Minimum optical phonon frequency and minimum direct gap of crystals that contain fluorine

This table brings together 12 crystals that contain fluorine and reports their minimum optical phonon frequency and minimum direct gap, which we compute with PBE in VASP.

\begin{tabular}{lrr}
\hline
crystal & min. optical phonon at Γ (cm⁻¹) & minimum direct gap (eV) \\
\hline
BaGeF6 (R-3m) & 27.6 & 5.55 \\
CsSrF3 (cubic perovskite) & 32.6 & 6.22 \\
SrCaF4 (R-3m) & 112.6 & 6.95 \\
SbF3 (ReO3 type) & -236.9 & 1.62 \\
BaBIF4 (F-43m) & 31.0 & 4.98 \\
LiAgF2 (P3m1) & 43.2 & 1.83 \\
ScF3 (ReO3 type) & 130.6 & 6.60 \\
LuTaN2F2 (P-4m2) & 50.9 & 2.39 \\
KCaF3 (cubic perovskite) & -36.5 & 6.30 \\
Cs2NiF6 (Fm-3m) & 58.9 & 1.78 \\
CsNbF6 (R-3) & 32.8 & 5.49 \\
Na3Ag2F5 (Immm) & 58.9 & 1.39 \\
\hline
\end{tabular}

In this set, the minimum optical phonon frequency does not follow the minimum direct gap in any recognizable way. At the top of the range in minimum direct gap stands SrCaF4 with 6.95 eV. At the bottom stands Na3Ag2F5 with 1.39 eV. The table lists imaginary phonon frequencies as negative numbers. Any negative entry therefore marks a structure that is not stable in the form given.